This table holds calculated values of formation energy and transverse speed of sound for 13 crystals that contain sulfur. The calculations used PET-MAD-S 1.6 and were run in UPET 0.3.1.

| crystal | formation energy (eV/atom) | transverse speed of sound (km/s) |
|---|---|---|
| Mg2AlAgS4 (Aem2) | -1.2837 | 2.586 |
| In2Se2S (P1) | -0.7111 | 1.677 |
| Mg3Se2S (Imm2) | -1.5375 | 2.528 |
| MgZn6HgS8 (P3m1) | -0.9862 | 2.495 |
| Tl2CS (R-3m) | 0.8367 | 1.838 |
| ZnCd3Te2S2 (Cmm2) | -0.6805 | 1.822 |
| MgCdSeS (Pmm2) | -1.1805 | 2.109 |
| Ag2SbPS6 (Cm) | -0.1716 | 1.407 |
| Mg2Hg4Se3S3 (P3m1) | -0.6510 | 1.563 |
| ZrTi7S8 (P-6m2) | -1.6899 | 4.124 |
| SnS2 (Fd-3m) | -0.5207 | 2.578 |
| TiTaS2 (Imm2) | -1.2578 | 3.344 |
| Mg4Te3S (P-4m2) | -1.1978 | 2.021 |

In most pairs of crystals, the one with the higher formation energy has the lower transverse speed of sound. Compare SnS2 and Mg4Te3S: the formation energy is -0.5207 eV/atom for SnS2 and -1.1978 eV/atom for Mg4Te3S, while the transverse speed of sound is 2.578 km/s and 2.021 km/s. Against the tendency, the transverse speed of sound of SnS2 is higher. The transverse speed of sound spans from 1.407 km/s for Ag2SbPS6 to 4.124 km/s for ZrTi7S8.